### Band gap, effective electron mass and effective hole mass of crystals that contain selenium

This section looks at 16 crystals that contain selenium. For each of them, the band gap, effective electron mass and effective hole mass were calculated with GLLB-SC, using GPAW 26.7.0. A separate method, r2SCAN+D3(BJ), was used to relax the crystal structures before these calculations were made.

```
crystal,band gap (eV),electron mass (mₑ),hole mass (mₑ)
GaIn3Se4 (P3m1),0.974,0.12,0.24
Ga2TeSe (P6_3mc),1.094,0.14,0.29
ScAsTeSe2 (R3m),0.519,0.15,0.17
Ga4TeSe3 (Cm),1.414,0.16,0.31
Cd2AsPSe6 (R3),2.027,0.21,0.92
SnSeS (Pc),2.643,0.29,0.61
Sb4Se3S3 (Pmn2_1),1.819,0.43,0.94
ZrSnSe2S2 (P3m1),1.356,0.46,0.39
HfSeS (P2/m),1.344,0.50,0.32
Hf2Se3S (Pm),1.257,0.53,0.32
MoSe2 (P6_3/mmc),1.353,0.59,0.97
SnSeS (Pm),1.508,0.59,0.54
GeSeS (Pc),2.724,0.68,0.58
AlSe (P-6m2),2.270,0.70,0.56
SiSe2 (Ibam),3.264,0.71,1.39
Mo4Te6SeS (Pm),0.608,0.79,1.55
```

The largest effective hole mass is found for Mo4Te6SeS and the smallest for ScAsTeSe2, with values of 1.55 mₑ and 0.17 mₑ. On the whole, the effective hole mass tends to be larger where the effective electron mass is larger. Hf2Se3S and Cd2AsPSe6 go against this tendency. Hf2Se3S has the larger effective electron mass of the two (0.53 mₑ against 0.21 mₑ), but its effective hole mass (0.32 mₑ) is smaller than that of Cd2AsPSe6 (0.92 mₑ).